# Results for crystals of space group Pmm2: calculated minimum direct gaps

Listed below are the minimum direct gaps of 8 crystals of space group Pmm2, as obtained from calculations at the r2SCANh level with VASP. The geometries were taken from an earlier relaxation with PBEsol. The mean atomic mass given in the table is not a calculated quantity. It follows directly from the chemical formula.

| crystal | mean atomic mass (u) | minimum direct gap (eV) |
|---|---|---|
| SrMgHfTiO6 | 43.4 | 4.2 |
| Al4As3P | 45.5 | 2.2 |
| KLaHfTiO6 | 50.0 | 3.8 |
| LiScTeS | 52.9 | 0.9 |
| SrMgHfPbO6 | 59.4 | 3.1 |
| ScCuTeS | 67.0 | 0.5 |
| ScAgTeS | 78.1 | 0.9 |
| ScAuTeS | 100.4 | 0.8 |

The largest minimum direct gap in the table belongs to SrMgHfTiO6, with 4.2 eV. At the other end of the range lies ScCuTeS, with 0.5 eV. An inverse relation between minimum direct gap and mean atomic mass is apparent. Crystals whose minimum direct gap is larger generally have a lower mean atomic mass, though not in every case. One departure from the trend concerns KLaHfTiO6 and Al4As3P. With 3.8 eV against 2.2 eV, KLaHfTiO6 has the larger minimum direct gap, but its mean atomic mass (50.0 u) is higher than that of Al4As3P (45.5 u). The mean minimum direct gap is 3.7 eV for the 3 entries that contain oxygen and 1.1 eV for all other entries. No steady trend in minimum direct gap is seen when one element is exchanged for the one below it in its group: ScCuTeS 0.5 eV, ScAgTeS 0.9 eV, ScAuTeS 0.8 eV.